# Minimum direct gap and volume per atom of crystals that contain arsenic

This table holds 16 crystals that contain arsenic. The minimum direct gap and volume per atom shown for each were calculated with PBEsol in ABINIT.

\begin{tabular}{lrrr}
\hline
crystal & structure & minimum direct gap (eV) & volume per atom (Å³) \\
\hline
ZnSiAs2 & I-42d & 1.030 & 21.3 \\
B5SbAs2P2 & Imm2 & 0.342 & 13.5 \\
BaInAs & P3m1 & 0.792 & 31.9 \\
Al2BAs2P & P3m1 & 0.618 & 18.9 \\
Ga4Sb2AsP & Cm & 0.160 & 24.7 \\
AlB2Sb2As & P3m1 & 1.193 & 19.6 \\
Al2AsP & R3m & 2.130 & 21.7 \\
In5AsP4 & Imm2 & 0.309 & 25.9 \\
AlGaAsP & Pmm2 & 1.333 & 21.5 \\
Al2InSbAs2 & I-4m2 & 0.627 & 26.6 \\
BeSnAs2 & I-42d & 0.796 & 21.9 \\
CaMg2As2 & P-3m1 & 1.573 & 22.9 \\
AlGa2As3 & P3m1 & 0.707 & 22.8 \\
Al2GaAs3 & Imm2 & 1.345 & 22.8 \\
Al2AsP & P-4m2 & 1.337 & 21.7 \\
Al4AsP3 & R3m & 2.120 & 21.1 \\
\hline
\end{tabular}

Of all entries, Al2AsP (R3m) has the largest minimum direct gap, at 2.130 eV, and Ga4Sb2AsP the smallest, at 0.160 eV. Sorting the table by volume per atom does not bring the minimum direct gap values into any recognizable order. I find CaMg2As2 and AlGa2As3 nearly matched in volume per atom (22.9 Å³, 22.8 Å³), while their minimum direct gap values (1.573 eV, 0.707 eV) are clearly different. These results do not show that every crystal here can be made, and a few exist only on paper.